The 8 germanium vacancies considered here were each calculated with LDA, using CP2K, and their outward shift of the neighbours and maximum shift of a host atom are collected in the table.

| crystal | crystal structure | defect | mean outward shift of neighbours (Å) | max. shift of a host atom (Å) |
|---|---|---|---|---|
| Ge4Sb2Te7 | R-3m | Ge vacancy (site 2 of 2), cell of 51 atoms | -0.015 | 0.33 |
| Ge2As2Te5 | P-3m1 | Ge vacancy, cell of 35 atoms | -0.015 | 0.32 |
| Ge2Sb2Te5 | P-3m1 | Ge vacancy, cell of 35 atoms | -0.017 | 0.29 |
| Si7Ge | R3m | Ge vacancy, cell of 31 atoms | -0.177 | 0.29 |
| Si5Ge3 | P3m1 | Ge vacancy (site 2 of 3), cell of 31 atoms | -0.177 | 0.41 |
| Si3Ge5 | Pmm2 | Ge vacancy (site 2 of 4), +0.75% biaxial strain in the (100) plane, cell of 31 atoms | -0.245 | 0.40 |
| SiGe5 | Imm2 | Ge vacancy (next to 3 Ge and 1 Si), cell of 29 atoms | -0.345 | 0.44 |
| SiGe7 | R3 | Ge vacancy (site 2 of 3), cell of 31 atoms | -0.394 | 0.92 |

Crystals that contain tellurium, 3 in number, show a mean outward shift of the neighbours of -0.016 Å, while the others show -0.268 Å. An inverse relation between maximum shift of a host atom and outward shift of the neighbours is apparent. Crystals whose maximum shift of a host atom is larger generally have a smaller outward shift of the neighbours, though not in every case. One departure from the trend concerns the Ge vacancy in Ge4Sb2Te7 and the Ge vacancy in Si7Ge. With 0.33 Å against 0.29 Å, the Ge vacancy in Ge4Sb2Te7 has the larger maximum shift of a host atom, but its outward shift of the neighbours (-0.015 Å) is larger than that of the Ge vacancy in Si7Ge (-0.177 Å).